We calculated the net spin moment per atom outside the frozen 4f shells, formation energy and volume per atom for 8 crystals that contain cobalt, using PBE in VASP 6.6.1, and collected the results in the table that follows.

```
crystal,"net moment per atom, without frozen 4f (μB)",formation energy (eV/atom),volume per atom (Å³)
Er2CoS4 (spinel),0.000,-1.73,22.8
Sm2DyCo2P2 (Pbcm),0.000,-0.84,18.6
Sm2Ga9CoNi2 (Cmcm),0.000,-0.50,16.4
Pr2Ga8Co (P4/mmm),0.000,-0.46,19.6
TbCo9Si2 (I4_1/amd),0.774,-0.32,12.2
Dy4Co13C4 (Cmmm),0.480,-0.17,12.8
PrTmFe4Co13 (R3m),1.496,-0.08,13.0
Tb4Mn5Co3 (P6_3/mmc),0.020,0.00,16.2
```

- If you run down the column, Er2CoS4 has the largest volume per atom at 22.8 Å³, and TbCo9Si2 has the smallest at 12.2 Å³.
- Looking across the table, a larger volume per atom tends to come with a smaller net spin moment per atom outside the frozen 4f shells.
- Compare PrTmFe4Co13 with TbCo9Si2. The volume per atom is larger for PrTmFe4Co13 (13.0 Å³ against 12.2 Å³), but the net spin moment per atom outside the frozen 4f shells of PrTmFe4Co13 is larger (1.496 μB against 0.774 μB).